Work function, density of states near the Fermi level and net spin moment per atom of films with (110) faces

Here we look at 10 films with (110) faces. Their work function, density of states near the Fermi level and net spin moment per atom, given in the table, come from calculations with PBE carried out in SIESTA. The crystal structures used here had been relaxed beforehand with another method, PBEsol.

| crystal | crystal structure | film | work function (eV) | DOS within 0.2 eV of the Fermi level (states/eV per atom) | net moment per atom (μB) |
|---|---|---|---|---|---|
| Fe(110) | bcc | 17.7 Å | 4.590 | 0.991 | 2.3 |
| Ta2CoMo(110) | Heusler | 8.8 Å | 4.271 | 0.849 | 0.1 |
| FeRu2Sn(110) | Heusler | 4.3 Å | 4.374 | 1.397 | 0.8 |
| FeCoB(110) | Fmmm | 3.6 Å | 4.159 | 0.774 | 1.1 |
| CoNiCu(110) | I4mm | 5.2 Å | 4.564 | 1.171 | 0.8 |
| Fe3Si(110) | Fm-3m | 7.9 Å | 4.573 | 0.854 | 1.5 |
| Fe2NiSi(110) | F-43m | 5.9 Å | 4.578 | 0.740 | 1.2 |
| MnGa(110) | P4/mmm | 5.7 Å | 4.380 | 0.787 | 1.5 |
| Fe2NiRu(110) | P4/mmm | 4.2 Å | 4.434 | 1.498 | 1.5 |
| AlFe(110) | CsCl type | 8.0 Å | 4.378 | 0.903 | 0.7 |

As a rule, though not without exceptions, a larger work function goes together with a larger net spin moment per atom in this table. A case that runs against it is AlFe(110), whose work function of 4.378 eV exceeds the 4.159 eV of FeCoB(110), while its net spin moment per atom of 0.7 μB is smaller than the value for FeCoB(110), 1.1 μB. The 3 crystals that contain cobalt have a mean net spin moment per atom of 0.7 μB, while the others average 1.4 μB.